For 16 crystals of space group Cm, the band gaps were calculated with r2SCAN using the unnamed code, and the table gives the results. Before these calculations, all structures had been relaxed with r2SCAN+rVV10. No calculation enters the mean atomic mass, which the formula alone fixes.

\begin{tabular}{lrr}
\hline
crystal & mean atomic mass (u) & band gap (eV) \\
\hline
Ta4Te5S3 & 121.5 & 0.000 \\
BiSb5Te6Se3 & 121.4 & 0.251 \\
Ge2Sb4Te7Se & 114.6 & 0.257 \\
BiSb3Te2Se4 & 114.5 & 0.500 \\
Mo2Te3S & 101.1 & 0.748 \\
Ga3BiTe2Se4 & 98.9 & 0.000 \\
TaMoSe4 & 98.8 & 0.000 \\
GaInSbAs & 95.3 & 0.000 \\
Mo4Te5S3 & 93.2 & 0.740 \\
Nb4Te5S3 & 92.2 & 0.000 \\
Sc3BiTe2Se4 & 91.5 & 1.138 \\
PtSn2Se3S3 & 85.1 & 1.169 \\
GaInSbN & 80.1 & 0.000 \\
Mo4Te3S5 & 77.2 & 0.702 \\
Ge4TeSe2S & 76.0 & 1.010 \\
In2B4AsN5 & 34.8 & 0.000 \\
\hline
\end{tabular}

For the rest of the table the mean band gap is 0.501 eV, compared with 0.000 eV for the 3 crystals that contain indium. Across the table, the band gap says little about the mean atomic mass.